### Point defects in crystals that contain oxygen: calculated maximum atomic spin moment and defect formation energy

For 15 point defects in crystals that contain oxygen, we calculated the maximum atomic spin moment and defect formation energy using r2SCAN+rVV10 as implemented in the unnamed plane-wave code, and the results are collected here.

| crystal | crystal structure | defect | max. spin moment of an atom (μB) | defect formation energy (eV) |
|---|---|---|---|---|
| CaNi3O4 | Pm-3n | Ni vacancy, cell of 31 atoms | 1.110 | 1.738 |
| WO3 | P4/nmm | W vacancy, cell of 31 atoms | 2.032 | 9.335 |
| ZrTi3O8 | P2/m | O vacancy (site 2 of 4), cell of 47 atoms | 0.252 | 5.341 |
| La2AlFeO6 | R-3 | Fe-on-La antisite, cell of 40 atoms | 3.968 | 7.877 |
| La3YO6 | P3m1 | La vacancy (site 1 of 3), cell of 39 atoms | 0.653 | 13.512 |
| CaCl2O4 | – | Cl vacancy, sheet, cell of 27 atoms | 0.345 | 0.990 |
| Mg2SiO4 | spinel | Mg vacancy, cell of 55 atoms | 0.200 | 9.066 |
| NiWO4 | P2/c | Ni vacancy, cell of 23 atoms | 1.432 | 4.862 |
| ZrO2 | P4_2/nmc | Zr vacancy, cell of 23 atoms | 0.770 | 5.738 |
| CrO3 | Ama2 | Cr vacancy, cell of 31 atoms | 0.548 | 2.549 |
| NiO2 | P-3m1 | F interstitial, cell of 28 atoms | 0.269 | 2.204 |
| SiGeO4 | Cmmm | F interstitial, cell of 25 atoms | 0.598 | 3.791 |
| CrFeO3 | R-3 | Fe-on-Cr antisite, cell of 40 atoms | 3.773 | 1.871 |
| LaOF | R-3m | Cu interstitial, cell of 25 atoms | 0.217 | 4.391 |
| NbVO5 | Cm | O vacancy (next to 1 Nb and 2 V), cell of 27 atoms | 0.748 | 2.510 |

The defect formation energy does not follow the maximum atomic spin moment in any obvious way here. The maximum atomic spin moment is largest for the Fe-on-La antisite in La2AlFeO6 (3.968 μB) and smallest for the Mg vacancy in Mg2SiO4 (0.200 μB).

All defects are treated as neutral, with energies given for exchange of atoms with the pure elements.